Calculated Poisson's ratio, formation energy, volume per atom and Young's modulus for crystals of space group Cm

Calculations with SevenNet-0+D3(BJ) in SevenNet 0.13.0 were carried out for 15 crystals of space group Cm, and the resulting Poisson's ratio, formation energy, volume per atom and Young's modulus are collected in the table.

```json
[
  {"crystal": "MgCdHgO3", "Poisson's ratio": 0.4113, "formation energy (eV/atom)": -1.3256, "volume per atom (Å³)": 15.3, "Young's modulus (GPa)": 52},
  {"crystal": "In2Cd3GeO8", "Poisson's ratio": 0.4014, "formation energy (eV/atom)": -1.4135, "volume per atom (Å³)": 13.9, "Young's modulus (GPa)": 67},
  {"crystal": "NaLi3Ta2Nb2O12", "Poisson's ratio": 0.3917, "formation energy (eV/atom)": -2.4641, "volume per atom (Å³)": 14.8, "Young's modulus (GPa)": 44},
  {"crystal": "Sc2Cd3SnO8", "Poisson's ratio": 0.3905, "formation energy (eV/atom)": -2.0500, "volume per atom (Å³)": 14.1, "Young's modulus (GPa)": 64},
  {"crystal": "AlIn2PN2", "Poisson's ratio": 0.3651, "formation energy (eV/atom)": -0.2259, "volume per atom (Å³)": 16.9, "Young's modulus (GPa)": 77},
  {"crystal": "Bi2TeSe2", "Poisson's ratio": 0.3646, "formation energy (eV/atom)": -0.3668, "volume per atom (Å³)": 30.2, "Young's modulus (GPa)": 33},
  {"crystal": "Bi2Te2Se", "Poisson's ratio": 0.3616, "formation energy (eV/atom)": -0.2965, "volume per atom (Å³)": 32.0, "Young's modulus (GPa)": 30},
  {"crystal": "Bi4TeSe5", "Poisson's ratio": 0.3521, "formation energy (eV/atom)": -0.3910, "volume per atom (Å³)": 29.3, "Young's modulus (GPa)": 33},
  {"crystal": "AlIn6As6P", "Poisson's ratio": 0.3401, "formation energy (eV/atom)": -0.2078, "volume per atom (Å³)": 27.0, "Young's modulus (GPa)": 51},
  {"crystal": "Al3Tl3TeSe5", "Poisson's ratio": 0.3207, "formation energy (eV/atom)": -0.4345, "volume per atom (Å³)": 28.4, "Young's modulus (GPa)": 31},
  {"crystal": "Sc2AlGaO6", "Poisson's ratio": 0.3172, "formation energy (eV/atom)": -3.0130, "volume per atom (Å³)": 11.1, "Young's modulus (GPa)": 175},
  {"crystal": "SrHfTaNbO8", "Poisson's ratio": 0.3113, "formation energy (eV/atom)": -3.0059, "volume per atom (Å³)": 14.1, "Young's modulus (GPa)": 81},
  {"crystal": "Ga4SeS3", "Poisson's ratio": 0.3020, "formation energy (eV/atom)": -0.6814, "volume per atom (Å³)": 22.4, "Young's modulus (GPa)": 35},
  {"crystal": "YSc4GaN6", "Poisson's ratio": 0.2877, "formation energy (eV/atom)": -1.7244, "volume per atom (Å³)": 11.6, "Young's modulus (GPa)": 268},
  {"crystal": "AlInO3", "Poisson's ratio": 0.2746, "formation energy (eV/atom)": -2.2487, "volume per atom (Å³)": 11.2, "Young's modulus (GPa)": 139}
]
```

Volume per atom and Young's modulus run roughly against each other: the crystals with a larger volume per atom mostly have a lower Young's modulus. Exceptions exist, such as AlIn2PN2 compared with NaLi3Ta2Nb2O12. The volume per atom of AlIn2PN2 (16.9 Å³) is larger than that of NaLi3Ta2Nb2O12 (14.8 Å³), but its Young's modulus (77 GPa) is higher than 44 GPa. The mean Young's modulus is 169 GPa for the 3 crystals that contain scandium and 56 GPa for all others in the table. Of all entries, YSc4GaN6 has the highest Young's modulus, at 268 GPa, while Bi2Te2Se has the lowest Young's modulus, at 30 GPa.